We calculated the maximum gap near the Fermi level and distance to the site's neighbours of 13 point defects in crystals that contain zirconium with r2SCAN+rVV10, using the unnamed plane-wave code. The results are summarized in the table.

| crystal | crystal structure | defect | max. gap near the Fermi level (eV) | mean distance to neighbours (Å) |
|---|---|---|---|---|
| ZrPtTeS3 | P3m1 | Sb-doped, cell of 24 atoms | 0.240 | 2.7357 |
| ScZrAgSe4 | Imma | N-doped, cell of 56 atoms | 0.530 | 2.1297 |
| ZrS2 | CdI2 type | Mo-doped, cell of 27 atoms | 0.545 | 2.4827 |
| Zr2AuIrSn2 | R3m | Fe-doped, cell of 24 atoms | 0.569 | 2.6777 |
| ScZrAgS4 | Imma | Cl-doped, cell of 28 atoms | 0.949 | 2.7441 |
| ZrPtSn | half-Heusler | Ga-doped, cell of 48 atoms | 1.136 | 2.7120 |
| ZrPI | – | 11.1% Te, sheet | 1.678 | 2.9706 |
| BaZr2SnO6 | Pmm2 | Bi-doped, cell of 40 atoms | 2.083 | 2.4731 |
| ZrO2 | I4_1/amd | N-doped, cell of 30 atoms | 2.192 | 2.1670 |
| ZrSiO4 | I4_1/amd | W-doped, cell of 48 atoms | 2.868 | 2.1748 |
| Ba2ZrO4 | I4/mmm | S-doped, cell of 35 atoms | 3.287 | 2.4604 |
| Ba4Zr3O10 | I4/mmm | Ca-doped, cell of 34 atoms | 3.745 | 2.7659 |
| ZrHf3O8 | P-4m2 | 8.33% Si | 4.772 | 1.6824 |

Knowing the maximum gap near the Fermi level of a crystal here says little about its distance to the site's neighbours. The largest maximum gap near the Fermi level in the table belongs to ZrHf3O8 with 8.33% Si, at 4.772 eV, and the smallest to Sb-doped ZrPtTeS3, at 0.240 eV.